Here we look at 14 arsenic vacancies. Their outward shift of the neighbours and maximum shift of a host atom were calculated with PBEsol in GPAW and are given in the table.

```
crystal      crystal structure                                                                                       defect  mean outward shift of neighbours (Å)  max. shift of a host atom (Å)
GaInAs2                  P-4m2                                                                 As vacancy, cell of 31 atoms                                 −0.20                          0.574
Al4As3P                   Amm2                                                   As vacancy (site 2 of 2), cell of 31 atoms                                 −0.29                          0.332
In3As2P                   P3m1                                                   As vacancy (site 2 of 2), cell of 23 atoms                                 −0.25                          0.713
Cu3AgAs4S4                  Pm                                                   As vacancy (site 2 of 4), cell of 23 atoms                                 −0.11                          0.644
GaAs               zinc blende                                                                 As vacancy, cell of 31 atoms                                 −0.27                          0.267
Ga3InAs4                  Amm2                                         As vacancy (next to 3 Ga and 1 In), cell of 31 atoms                                 −0.20                          1.012
BAs                          –                                                          As vacancy, sheet, cell of 31 atoms                                 −0.34                          0.703
AlGa5Sb2As4                 Cm                                                   As vacancy (site 2 of 4), cell of 23 atoms                                 −0.21                          0.867
Al5GaAs6                  P3m1                                                   As vacancy (site 1 of 6), cell of 35 atoms                                 −0.32                          0.500
AlIn4As4P                   Cm                                                   As vacancy (site 4 of 4), cell of 29 atoms                                 −0.23                          0.721
As2Se3                       –                                                          As vacancy, sheet, cell of 29 atoms                                 −0.23                          0.925
AlGa2As3                  Imm2  As vacancy (next to 1 Al and 3 Ga), −1% biaxial strain in the (001) plane, cell of 29 atoms                                 −0.36                          0.477
CdAs2O6                  P-31m                                                                 As vacancy, cell of 26 atoms                                  0.08                          0.104
Al3BAs4                    R3m                                                   As vacancy (site 4 of 4), cell of 31 atoms                                 −0.23                          0.273
```

In this table the outward shift of the neighbours and the maximum shift of a host atom are not related in any clear way. The As vacancy in Ga3InAs4 has the largest maximum shift of a host atom here, 1.012 Å, while the As vacancy in CdAs2O6 has the smallest maximum shift of a host atom, 0.104 Å.